# Net spin moments per atom of crystals that contain potassium

For 10 crystals that contain potassium, the table gives the net spin moments per atom as calculated with PBE+U in VASP. Unlike the other columns, the mean atomic mass comes directly from the formula rather than from the calculations.

| crystal | structure | mean atomic mass (u) | net moment per atom (μB) |
|---|---|---|---|
| KBaMnO3 | Cmce | 47 | 0.67 |
| CsK2Fe2O4 | Cmcm | 43 | 0.78 |
| K5MnFe2O6 | I-42d | 33 | 0.86 |
| RbKV2F8 | Pmmn | 32 | 0.00 |
| K5FeO4 | Pmmn | 32 | 0.50 |
| K2V2CuO7 | P-42_1m | 30 | 0.08 |
| K2V4Fe2O13 | C2/m | 29 | 0.00 |
| K2MnAlF7 | Imma | 27 | 0.00 |
| KMnAlF6 | Imma | 26 | 0.00 |
| KBe3CoF9 | P-6c2 | 21 | 0.21 |

Crystals with a larger net spin moment per atom tend to have a higher mean atomic mass as well, although the trend is not strict. The tendency does not hold for KBe3CoF9 and RbKV2F8. With a net spin moment per atom of 0.21 μB, KBe3CoF9 exceeds RbKV2F8 (0.00 μB) in this respect, but its mean atomic mass of 21 u is lower than that of RbKV2F8, which is 32 u. Another exception involves K5MnFe2O6 and KBaMnO3. The net spin moment per atom of K5MnFe2O6 is larger, at 0.86 μB compared with 0.67 μB, but its mean atomic mass of 33 u is lower than the 47 u of KBaMnO3. The mean net spin moment per atom is 0.48 μB among the 6 crystals that contain oxygen and 0.05 μB among the others. Some of these crystals exist only on paper, and calculations of this kind do not tell whether the others can be made.